### Films with (100) faces and their surface energy and minimum direct gap

PBE calculations performed in GPAW provide the surface energy and minimum direct gap of the 15 films with (100) faces collected here.

| crystal | crystal structure | film | surface energy (J/m²) | minimum direct gap (eV) |
|---|---|---|---|---|
| YClO(100) | P4/nmm | 7.8 Å | 0.6 | 4.73 |
| SrCaSi(100) | Pnma | 8.1 Å | 0.6 | 0.18 |
| Na3Ag2Cl5(100) | C2/m | 17.2 Å | 0.4 | 2.36 |
| Cs2PdI6(100) | I4/mmm | 13.8 Å | 0.1 | 0.51 |
| GaIn2As3(100) | Imm2 | 6.4 Å | 0.5 | 0.88 |
| Al2Ga3AsP4(100) | Imm2 | 3.9 Å | 0.6 | 2.09 |
| CdSO4(100) | Pmn2_1 | 9.9 Å | 0.3 | 3.03 |
| TiS2(100) | Pca2_1 | 12.2 Å | 0.7 | 0.75 |
| BaSeO4(100) | Pnma | 9.2 Å | 0.4 | 3.62 |
| Mg2ZnO3(100) | C2/m | 12.8 Å | 0.8 | 2.54 |
| Si2C(100) | Imm2 | 6.5 Å | 1.6 | 0.54 |
| In2TeS(100) | Pmn2_1 | 4.3 Å | 0.2 | 1.39 |
| Na3PSe4(100) | P-42_1c | 18.4 Å | 0.2 | 1.29 |
| AlGa4As5(100) | I-4 | 13.6 Å | 0.9 | 1.02 |
| CaMgH4(100) | P2_1/m | 11.5 Å | 0.7 | 2.94 |

The highest surface energy in the table belongs to Si2C(100) (1.6 J/m²), the lowest surface energy to Cs2PdI6(100) (0.1 J/m²). A comparison of the minimum direct gap and surface energy columns reveals no consistent trend.